The values below are calculated with MACE-MPA-0 in MACE and cover the volume per atom and elastic constant C11 of 13 crystals that contain tantalum.

```
crystal     structure  volume per atom (Å³)  C11 (GPa)
TiTa2Co8Mo       P3m1                12.529        313
Ta3Te4         P6_3/m                25.827         81
TaNbVC3          I4mm                10.695        586
TiTaCu2Ag        I4mm                15.325        159
Ta3Pt           Pm-3n                17.083        494
HfTaZnRe        F-43m                16.717        195
Hf2TaC3        I4/mmm                12.015        618
Ta3Pd           Pm-3n                17.042        354
Sr2TaRuO6      P4/mmm                13.285        285
CaTaFe4         F-43m                14.596        188
TaAlO4       I4_1/amd                10.964        464
TaNbAl2Fe4       R-3m                12.978        418
Ta2VC3          P-3m1                10.503        590
```

- Hf2TaC3 has the highest elastic constant C11 in the table (618 GPa), and Ta3Te4 has the lowest elastic constant C11 (81 GPa).
- The data show a broad trend in which the elastic constant C11 is lower where the volume per atom is larger.
- The tendency does not hold for Ta3Pt and Sr2TaRuO6. With a volume per atom of 17.083 Å³, Ta3Pt exceeds Sr2TaRuO6 (13.285 Å³) in this respect, but its elastic constant C11 of 494 GPa is higher than that of Sr2TaRuO6, which is 285 GPa.
- Ta3Pd and CaTaFe4 form a further counterexample. Although Ta3Pd has the larger volume per atom (17.042 Å³ versus 14.596 Å³), it has a higher elastic constant C11, with 354 GPa against 188 GPa for CaTaFe4.